### Computed Poisson's ratio, Debye temperature and mean nearest-neighbour distance: crystals of space group C2/m

Below are Poisson's ratio, Debye temperature and mean nearest-neighbour distance of 17 crystals of space group C2/m. All values were calculated with PET-OMat-S in UPET.

<table>
<tr><th>crystal</th><th>Poisson's ratio</th><th>elastic Debye temperature (K)</th><th>mean nearest-neighbour distance (Å)</th></tr>
<tr><td>GeSn4PbTe6</td><td>0.26</td><td>187.97</td><td>3.13</td></tr>
<tr><td>CdPb5S6</td><td>0.32</td><td>196.59</td><td>2.86</td></tr>
<tr><td>Na4PdPtAs4</td><td>0.31</td><td>183.64</td><td>2.74</td></tr>
<tr><td>HgPdPtTe3</td><td>0.34</td><td>157.24</td><td>2.70</td></tr>
<tr><td>FeRu5Sn6</td><td>0.29</td><td>327.58</td><td>2.68</td></tr>
<tr><td>SrScGa8</td><td>0.33</td><td>233.23</td><td>2.65</td></tr>
<tr><td>Li6ZnGa2</td><td>0.34</td><td>243.27</td><td>2.61</td></tr>
<tr><td>Al2NiAg</td><td>0.35</td><td>322.86</td><td>2.56</td></tr>
<tr><td>Li4NiPdAs4</td><td>0.30</td><td>273.28</td><td>2.55</td></tr>
<tr><td>MnFe2Co2</td><td>0.25</td><td>466.68</td><td>2.45</td></tr>
<tr><td>Co3Ni2Si10</td><td>0.34</td><td>474.05</td><td>2.31</td></tr>
<tr><td>TaNbC2</td><td>0.26</td><td>586.72</td><td>2.23</td></tr>
<tr><td>HfGeN2</td><td>0.26</td><td>395.64</td><td>2.16</td></tr>
<tr><td>HfTi2NbN4</td><td>0.28</td><td>602.67</td><td>2.14</td></tr>
<tr><td>Na2Cu2WO6</td><td>0.25</td><td>381.95</td><td>2.02</td></tr>
<tr><td>V3CrO8</td><td>0.29</td><td>733.90</td><td>1.93</td></tr>
<tr><td>TaGaO4</td><td>0.34</td><td>435.63</td><td>1.91</td></tr>
</table>

- The largest mean nearest-neighbour distance belongs to GeSn4PbTe6 (3.13 Å), the smallest to TaGaO4 (1.91 Å).
- Crystals with a higher Debye temperature mostly have a smaller mean nearest-neighbour distance.
- Co3Ni2Si10 does not fit this trend. Its Debye temperature is higher than that of Na2Cu2WO6 (474.05 K against 381.95 K), yet its mean nearest-neighbour distance is larger (2.31 Å against 2.02 Å).
- A further exception: TaNbC2 has a higher Debye temperature than TaGaO4, 586.72 K against 435.63 K, but its mean nearest-neighbour distance is larger, 2.23 Å against 1.91 Å.